**Data on films with (100) faces that contain antimony: surface energy and band gap**

The table lists the surface energy and band gap of 9 films with (100) faces that contain antimony, calculated with r2SCAN in VASP.

| crystal | crystal structure | film | surface energy (J/m²) | band gap (eV) |
|---|---|---|---|---|
| BSbO4(100) | I-4 | 12.0 Å | 1.2 | 2.91 |
| GaIn2SbAs2(100) | Imm2 | 8.6 Å | 0.5 | 1.26 |
| In5Sb2P3(100) | Imm2 | 4.3 Å | 0.5 | 1.80 |
| Ga3Sb2As(100) | I-4m2 | 6.3 Å | 0.6 | 0.21 |
| In3SbTe2(100) | Immm | 4.3 Å | 0.3 | 0.00 |
| SrCaSb(100) | I4/mmm | 9.7 Å | 0.7 | 0.15 |
| In3SbAsP(100) | Imm2 | 6.5 Å | 0.6 | 0.42 |
| Al4GaSb5(100) | Imm2 | 6.5 Å | 0.7 | 0.28 |
| B3Sb2As(100) | Imm2 | 5.4 Å | 1.3 | 0.00 |

Sorting the crystals by band gap reveals no clear pattern in the surface energy.